What follows is a table of 12 crystals that contain sulfur together with their density, band gap and mean nearest-neighbour distance. The values are not measured but calculated, using WC as implemented in SIESTA. Of the quantities in the table, only the mean atomic mass is not a calculated result, being given by the formula of each crystal.

```
crystal            density (g/cm³)  band gap (eV)  mean atomic mass (u)  mean nearest-neighbour distance (Å)
ZnCdSeS (P3m1)               5.035          0.692                    72                                 2.45
CsRbSCl6 (F-43m)             3.092          2.083                    51                                 2.61
MnAsS (Pnma)                 4.526          0.000                    54                                 2.38
ZnSiS3 (R3c)                 3.748          0.570                    38                                 2.30
AlAgS2 (R-3m)                4.242          1.573                    50                                 2.37
Zn4Te3S (P-43m)              5.343          1.109                    85                                 2.49
GeS (rock salt)              4.478          0.000                    52                                 2.69
Mg3Pb3Se2S4 (Cm)             5.880          1.020                    82                                 2.74
Mg3CdSeS3 (R3m)              3.085          2.402                    45                                 2.49
Mg3Cd3Se5S (P3m1)            4.354          1.269                    70                                 2.56
MgZn2CdSeS3 (Cm)             4.152          1.837                    55                                 2.39
Pb3SeS2 (P-3m1)              7.839          0.300                   127                                 2.99
```

A tendency can be seen between the two properties, in that a higher density usually comes with a higher mean atomic mass. Compare MnAsS and Mg3Cd3Se5S. Although the density of MnAsS is higher (4.526 g/cm³ against 4.354 g/cm³), its mean atomic mass (54 u) is lower than the 70 u of Mg3Cd3Se5S. The comparison between Mg3Cd3Se5S and MnAsS shows that heavier atoms do not by themselves mean a higher density. Each atom in Mg3Cd3Se5S occupies 26.60 Å³, in MnAsS only 19.80 Å³, and since density is mean atomic mass divided by volume per atom, this larger volume makes Mg3Cd3Se5S the less dense of the two. Among these crystals the density is highest for Pb3SeS2, at 7.839 g/cm³, and lowest for Mg3CdSeS3, at 3.085 g/cm³.

The calculations leave open whether all of the crystals considered can be made, and a number of them exist only on paper.